Band gaps of crystals of space group P-43m that contain selenium

Calculated values of band gaps for 6 crystals of space group P-43m that contain selenium follow. Method: PBE0. Program: PySCF. Before these calculations, each structure was relaxed with PBE. Mean atomic masses follow from the formulas, not from the calculations.

```
crystal   band gap (eV)  mean atomic mass (u)
TaCu3Se4          3.303                    86
Zn3CdSe4          2.449                    78
ZnCd3Se4          2.055                    90
Cd4Te3Se          1.869                   114
Cd4TeSe3          1.827                   102
Hg4Te3Se          0.000                   158
```

A higher mean atomic mass tends to go with a smaller band gap. The tendency fails for TaCu3Se4 compared with Zn3CdSe4: mean atomic mass 86 u against 78 u, yet band gap 3.303 eV against 2.449 eV, so its band gap is larger despite its higher mean atomic mass.